For 6 crystals of space group Pm-3n, the formation energy and lattice parameter a were calculated with PBEsol using the unnamed plane-wave code, and the results are given below. The column of mean atomic mass is derived from the formula alone and involves no calculation.

```
crystal  mean atomic mass (u)  formation energy (eV/atom)   a (Å)
V3Al                       45                       −0.13  4.7524
Nb3Al                      76                       −0.18  5.1440
AlRu3                      83                        0.08  4.7893
Ta3Al                     142                       −0.11  5.1509
Re3Sn                     169                        0.67  5.0230
Ta3Pb                     188                        0.24  5.3089
```

Of all entries, Re3Sn has the highest formation energy (0.67 eV/atom) and Nb3Al the lowest (−0.18 eV/atom). Across the table, the mean atomic mass tends to be higher in crystals whose formation energy is higher. The tendency does not hold for V3Al and Nb3Al. Although the formation energy of V3Al, −0.13 eV/atom, is higher than that of Nb3Al, −0.18 eV/atom, its mean atomic mass of 45 u is lower than the 76 u of Nb3Al. Going down the group, the formation energy does not move in one direction: V3Al −0.13 eV/atom, Nb3Al −0.18 eV/atom, Ta3Al −0.11 eV/atom.